Computed mean nearest-neighbour distance and elastic constant C44 of crystals that contain oxygen

The table summarizes the mean nearest-neighbour distance and elastic constant C44 computed for 12 crystals that contain oxygen, using the MACE-MPA-0 method as implemented in MACE. The mean atomic mass column is determined by the formula of each crystal, not by the calculations.

| crystal | structure | mean atomic mass (u) | mean nearest-neighbour distance (Å) | C44 (GPa) |
|---|---|---|---|---|
| Cs6I4O | R-3c | 120.1 | 3.2803 | 4 |
| HfSnPb2O6 | P4/mmm | 80.8 | 2.2315 | 71 |
| In2CO | P4/mmm | 64.4 | 2.3123 | 77 |
| CeYO3 | P3m1 | 55.4 | 2.3300 | 63 |
| La2CdSiO6 | R-3 | 51.4 | 1.9808 | 30 |
| Zn3CdO4 | I-42m | 46.6 | 2.0328 | 53 |
| ZnCu2SiO4 | P-3m1 | 35.6 | 1.8712 | 36 |
| Na3LiNb2Sb2O12 | R3 | 34.9 | 2.0565 | 72 |
| HfTiSi2O8 | I-4m2 | 34.2 | 1.7096 | 93 |
| TiNbO4 | P4/mmm | 34.1 | 2.1458 | 14 |
| CaSc2Si2O8 | P-3c1 | 24.2 | 1.7494 | 22 |
| Na2O | Pn-3m | 20.7 | 2.1749 | 8 |

A clear connection between elastic constant C44 and mean atomic mass cannot be established from these data.

It should be kept in mind that such calculations do not show whether every one of these crystals can be made. Some of them exist only on paper.